Here you find 16 crystals of space group P3m1 with their elastic constant C33, mean nearest-neighbour distance and estimated Vickers hardness, each calculated with PET-MAD-S 1.6 in UPET 0.3.1.

| crystal | C33 (GPa) | mean nearest-neighbour distance (Å) | estimated Vickers hardness (GPa) |
|---|---|---|---|
| GaInSb2 | 95 | 2.71 | 4 |
| GaIn2As3 | 115 | 2.55 | 4 |
| Al2In4As5P | 129 | 2.52 | 5 |
| GaIn2AsP2 | 126 | 2.47 | 5 |
| Al4SbAs3 | 138 | 2.49 | 5 |
| Al2InP3 | 148 | 2.39 | 6 |
| Al2InBAs4 | 178 | 2.35 | 6 |
| Ga5In3P8 | 166 | 2.40 | 6 |
| Al3AsPN | 222 | 2.15 | 7 |
| Si11Ge | 194 | 2.36 | 8 |
| Ge3C | 237 | 2.12 | 9 |
| GaBSbP | 226 | 2.15 | 9 |
| InB5Sb4As2 | 219 | 2.22 | 9 |
| Al6PN5 | 328 | 1.92 | 14 |
| GaAlN2 | 382 | 1.91 | 18 |
| SiSnC2 | 422 | 1.98 | 18 |

The elastic constant C33 ranges from 95 GPa for GaInSb2 up to 422 GPa for SiSnC2. In general, a higher elastic constant C33 goes with a higher estimated Vickers hardness in this table. Al3AsPN does not fit this tendency: its elastic constant C33 is higher than that of Si11Ge (222 GPa against 194 GPa), yet its estimated Vickers hardness is lower, 7 GPa against 8 GPa.